**Formation energy, density and minimum direct gap computed for a set of crystals of space group I-4**

The values of formation energy, density and minimum direct gap shown here for 13 crystals of space group I-4 were obtained from calculations with HSE06, run in VASP. The mean atomic mass is not a result of the calculations, but follows directly from the chemical formula.

| crystal | mean atomic mass (u) | formation energy (eV/atom) | density (g/cm³) | minimum direct gap (eV) |
|---|---|---|---|---|
| GeCO4 | 24.77 | -1.3782 | 3.7 | 7.52 |
| SiGeO4 | 27.45 | -2.3540 | 2.9 | 6.85 |
| Zn2GaPN4 | 35.94 | -0.5599 | 5.6 | 4.46 |
| Zn2InPN4 | 41.57 | -0.3654 | 6.0 | 3.29 |
| ZnAgSbO4 | 51.29 | -1.0450 | 5.0 | 2.37 |
| Ga4SeC2S | 51.74 | -0.1982 | 5.2 | 2.25 |
| AlGaAg2S4 | 55.09 | -0.7591 | 4.3 | 2.73 |
| MgCu2GeSe4 | 67.49 | -0.6253 | 4.9 | 1.42 |
| CdCuAgSiSe4 | 78.47 | -0.5016 | 5.4 | 1.43 |
| MgHgGe2As4 | 83.73 | -0.2003 | 5.6 | 0.67 |
| CuAgHgSiSe4 | 89.50 | -0.3916 | 6.1 | 0.94 |
| MgHgSn2As4 | 95.25 | -0.2425 | 5.7 | 0.43 |
| CdAg2SiTe4 | 108.33 | -0.2853 | 5.7 | 1.49 |

Of all the entries, CuAgHgSiSe4 reaches the highest density and SiGeO4 the lowest, with 6.1 g/cm³ and 2.9 g/cm³ respectively. In most pairs of crystals, the one with the higher formation energy also has the higher density. The comparison of Ga4SeC2S with CuAgHgSiSe4 runs against the tendency: the formation energy of Ga4SeC2S is higher (-0.1982 eV/atom against -0.3916 eV/atom), whereas its density is lower (5.2 g/cm³ against 6.1 g/cm³). Separating the table into crystals that contain oxygen and those that do not gives mean densities of 3.9 g/cm³ for the 3 in the first group and 5.5 g/cm³ for the rest.